Listed below are 10 aluminium vacancies with their maximum gap near the Fermi level and maximum atomic spin moment. All values were computed with r2SCAN using the unnamed code. The crystal structures were relaxed beforehand with PBEsol.

| crystal | crystal structure | defect | max. gap near the Fermi level (eV) | max. spin moment of an atom (μB) |
|---|---|---|---|---|
| Al2O3 | C2/m | Al vacancy (6-fold site), cell of 29 atoms | 5.240 | 0.5 |
| AlN | wurtzite | Al vacancy, +2.4% biaxial strain in the (0001) plane, cell of 47 atoms | 2.943 | 0.5 |
| AlGa3O6 | Cm | Al vacancy, cell of 39 atoms | 2.748 | 0.6 |
| Al2In3P5 | Imm2 | Al vacancy, cell of 29 atoms | 1.550 | 0.2 |
| TaVAl2O8 | Cm | Al vacancy (site 1 of 2), cell of 35 atoms | 1.545 | 0.6 |
| AlGaCu2O4 | C2/m | Al vacancy, +2.4% biaxial strain in the (10-10) plane, cell of 31 atoms | 0.912 | 0.3 |
| Al2GaN3 | P3m1 | Al vacancy (site 1 of 4), cell of 47 atoms | 1.481 | 0.6 |
| ScZnAlO4 | R3m | Al vacancy, cell of 27 atoms | 3.712 | 0.3 |
| Al4As3P | Amm2 | Al vacancy (next to 4 As), cell of 63 atoms | 1.057 | 0.2 |
| LaAlO3 | R-3c | Al vacancy, cell of 39 atoms | 4.452 | 0.2 |

Knowing the maximum gap near the Fermi level of a crystal in this table says little about its maximum atomic spin moment. With almost equal maximum gaps near the Fermi level, 1.550 eV for the Al vacancy in Al2In3P5 and 1.545 eV for the Al vacancy in TaVAl2O8, the two crystals still differ markedly in maximum atomic spin moment: 0.2 μB against 0.6 μB.